The following table gives calculated values of volume per atom and density for 13 crystals of space group Pmm2. All values were obtained with PBEsol in VASP.

```json
[
  {"crystal": "Zn3CdCu4Ag4", "volume per atom (Å³)": 15.5, "density (g/cm³)": 8.9},
  {"crystal": "Fe3CoNi4Pd4", "volume per atom (Å³)": 12.1, "density (g/cm³)": 10.1},
  {"crystal": "ZrTiTaV", "volume per atom (Å³)": 17.2, "density (g/cm³)": 9.0},
  {"crystal": "InAu5", "volume per atom (Å³)": 17.8, "density (g/cm³)": 17.1},
  {"crystal": "Cd4TeSeS2", "volume per atom (Å³)": 27.8, "density (g/cm³)": 5.4},
  {"crystal": "ZrTi3Si2Ge2", "volume per atom (Å³)": 15.8, "density (g/cm³)": 5.7},
  {"crystal": "Ti2W2Si3Ge", "volume per atom (Å³)": 14.6, "density (g/cm³)": 8.8},
  {"crystal": "TiTaC2", "volume per atom (Å³)": 11.0, "density (g/cm³)": 9.5},
  {"crystal": "Si3GeSnC3", "volume per atom (Å³)": 13.8, "density (g/cm³)": 4.7},
  {"crystal": "AgPd2Sn", "volume per atom (Å³)": 16.3, "density (g/cm³)": 11.2},
  {"crystal": "Si11Sn", "volume per atom (Å³)": 21.1, "density (g/cm³)": 2.8},
  {"crystal": "Co2AgSn", "volume per atom (Å³)": 14.3, "density (g/cm³)": 10.0},
  {"crystal": "SrTaNO2", "volume per atom (Å³)": 13.1, "density (g/cm³)": 8.0}
]
```

The table offers no clear connection between the volume per atom of a crystal and its density. The relation used throughout is that density equals mean atomic mass divided by volume per atom, where a mass in u and a volume in Å³ give g/cm³ after multiplication by 1.6605. The volume per atom ranges from 11.0 Å³ for TiTaC2 to 27.8 Å³ for Cd4TeSeS2.